Given below are distance to the site's neighbours, change in volume per atom, substitution energy and maximum gap near the Fermi level of 13 nitrogen-doped crystals, as calculated with PBEsol using Quantum ESPRESSO.

| crystal | crystal structure | defect | mean distance to neighbours (Å) | change in volume (%) | substitution energy (eV) | max. gap near the Fermi level (eV) |
|---|---|---|---|---|---|---|
| C | P6_3/mmc | N-doped, cell of 48 atoms | 1.5598 | −0.3 | 4.2 | 2.786 |
| Be3CdSe3S | R3m | N-doped, cell of 32 atoms | 1.6582 | −3.3 | 1.9 | 2.321 |
| Na3SbO3 | I-43m | N-doped, cell of 28 atoms | 1.9595 | 1.4 | 4.9 | 2.084 |
| SiBi12O20 | I23 | N-doped, cell of 33 atoms | 2.2458 | 0.8 | 4.7 | 1.986 |
| Ba2ZrTiO6 | P4mm | N-doped, cell of 40 atoms | 1.9021 | 0.2 | 5.3 | 1.788 |
| BaCaTi2O6 | Amm2 | N-doped, cell of 30 atoms | 1.9143 | 0.4 | 5.2 | 1.322 |
| LiNbO2 | P6_3/mmc | N-doped, cell of 32 atoms | 2.0846 | 0.7 | 3.0 | 1.295 |
| Zn6Se5S | Cm | N-doped, cell of 24 atoms | 1.9511 | −5.6 | 2.5 | 1.250 |
| ZnSe | wurtzite | N-doped, cell of 36 atoms | 1.9510 | −3.6 | 2.5 | 1.213 |
| TiO2 | P4_2/mnm | N-doped, cell of 24 atoms | 1.9888 | 0.7 | 5.0 | 1.209 |
| Si4SnC5 | Cm | N-doped, cell of 30 atoms | 1.8288 | −0.7 | −1.1 | 1.151 |
| MgZn3O4 | Pm-3m | N-doped, cell of 32 atoms | 2.0899 | 0.1 | 4.7 | 0.997 |
| CdS | zinc blende | N-doped, cell of 32 atoms | 2.1608 | −3.0 | 3.6 | 0.850 |

At 1.4 %, the change in volume per atom of N-doped Na3SbO3 is the largest in the table. The smallest is that of N-doped Zn6Se5S, at −5.6 %. A larger change in volume per atom mostly goes with a higher substitution energy here. Against this trend, the substitution energy of N-doped SiBi12O20 (4.7 eV) is lower than that of N-doped Ba2ZrTiO6 (5.3 eV), even though the change in volume per atom of N-doped SiBi12O20 (0.8 %) is larger than that of N-doped Ba2ZrTiO6 (0.2 %). The defects carry no charge. Atoms are exchanged with the pure elements in the energies given.